Table of Poisson's ratio and transverse speed of sound for crystals that contain iron

Below are Poisson's ratio and transverse speed of sound for 19 crystals that contain iron. Every value comes from PET-OMat-S calculations done in UPET.

| crystal | structure | Poisson's ratio | transverse speed of sound (km/s) |
|---|---|---|---|
| Fe3CoB4 | C222_1 | 0.2774 | 4.4 |
| MnFeB | Ima2 | 0.1856 | 4.2 |
| CdFeCoSb2P6O24 | R3 | 0.2362 | 3.4 |
| Fe3NiP2 | Pmn2_1 | 0.3252 | 3.4 |
| MnFeCoNi9 | Amm2 | 0.2791 | 3.2 |
| MnFe2Co | R-3m | 0.1255 | 3.2 |
| FeNi6 | C2/m | 0.2691 | 3.2 |
| Mn2Fe2Co | C2/m | 0.3080 | 3.1 |
| TaFeO4 | P2_1/c | 0.3487 | 3.0 |
| KHf2FeO6 | Amm2 | 0.3220 | 2.9 |
| FeCo3Si2 | Cm | 0.3668 | 2.8 |
| Fe2Ni3Pd2Pt | Pmm2 | 0.2181 | 2.7 |
| Fe3Ni2 | Fmmm | 0.3364 | 2.7 |
| Ga4Fe | Im-3m | 0.2807 | 2.6 |
| In2FeS4 | spinel | 0.3100 | 2.6 |
| LaFeRu2O6 | R3 | 0.3799 | 2.5 |
| MnFe4Co3Pt2 | Pm | 0.3384 | 2.5 |
| FeCoPd2 | Pmm2 | 0.3714 | 2.2 |
| Fe3Pt | Cu3Au type | 0.3687 | 1.8 |

Looking down the Poisson's ratio column, the values run from 0.1255 for MnFe2Co to 0.3799 for LaFeRu2O6. Sorting by Poisson's ratio roughly reverses the order by transverse speed of sound, with a higher Poisson's ratio usually meaning a lower transverse speed of sound. Compared with Fe2Ni3Pd2Pt, Fe3NiP2 has a higher Poisson's ratio, 0.3252 against 0.2181, and nevertheless a higher transverse speed of sound, 3.4 km/s against 2.7 km/s.

These calculations do not show whether all of these crystals can be made. Some exist only on paper.